The maximum atomic spin moment, mean nearest-neighbour distance and density of 9 crystals that contain cobalt are tabulated below. I obtained them from calculations with revPBE, carried out in SIESTA 5.4.2. I cannot judge from these calculations whether each of these crystals can be made. Some exist only as calculated structures on paper.

| crystal | max. spin moment of an atom (μB) | mean nearest-neighbour distance (Å) | density (g/cm³) |
|---|---|---|---|
| HfCo3P2 (P6/mmm) | 0.30 | 2.367 | 9.149 |
| TiCo2Mo (Heusler) | 1.45 | 2.613 | 7.906 |
| Co3Ir (P-6m2) | 1.76 | 2.528 | 12.383 |
| Co9RhIr2 (P-62m) | 1.78 | 2.525 | 11.440 |
| Co3Rh (P-6m2) | 1.80 | 2.521 | 9.524 |
| CoNiPCl (P3m1) | 1.92 | 2.241 | 4.643 |
| CoNiPBr (P3m1) | 1.96 | 2.273 | 5.072 |
| BaCo2SbAsO8 (R3) | 2.59 | 1.975 | 5.013 |
| BaCo2AsPO8 (R3) | 2.60 | 1.823 | 4.705 |

No crystal in the table exceeds Co3Ir in density (12.383 g/cm³), and none falls below CoNiPCl (4.643 g/cm³). Crystals with a higher density tend to have a larger mean nearest-neighbour distance as well, though not in every case. Not every crystal fits. Compared with TiCo2Mo, Co9RhIr2 has a higher density (11.440 g/cm³ versus 7.906 g/cm³) but a smaller mean nearest-neighbour distance (2.525 Å versus 2.613 Å). The 4 crystals that contain phosphorus have a mean density of 5.892 g/cm³. For the others the mean is 9.253 g/cm³.